This table gives the change in volume per atom, substitution energy and distance to the site's neighbours of 6 molybdenum-doped crystals that contain silicon. All values were calculated with PET-OMat-S using UPET 0.3.1.

```
crystal    crystal structure                      defect  change in volume (%)  substitution energy (eV)  mean distance to neighbours (Å)
NbSi2                 I4/mmm  Mo-doped, cell of 27 atoms                −1.030                      −0.2                            2.675
CoSi2               fluorite  Mo-doped, cell of 24 atoms                 3.396                       1.7                            2.544
TiTaSi4                 F222  Mo-doped, cell of 36 atoms                −0.399                       0.3                            2.851
Si                   diamond  Mo-doped, cell of 54 atoms                 0.661                       3.2                            2.445
Hf2TiVSi4                 Pm  Mo-doped, cell of 32 atoms                 0.147                       0.1                            2.667
V5Si3               P6_3/mcm  Mo-doped, cell of 32 atoms                 0.843                       0.7                            2.517
```

In general, the distance to the site's neighbours is smaller where the substitution energy is higher, though not in every case. This does not hold for Mo-doped CoSi2 and Mo-doped V5Si3. Although the substitution energy of Mo-doped CoSi2 is higher (1.7 eV compared with 0.7 eV), its distance to the site's neighbours of 2.544 Å is larger than the 2.517 Å of Mo-doped V5Si3. Of the crystals in the table, Mo-doped TiTaSi4 has the largest distance to the site's neighbours (2.851 Å) and Mo-doped Si the smallest (2.445 Å).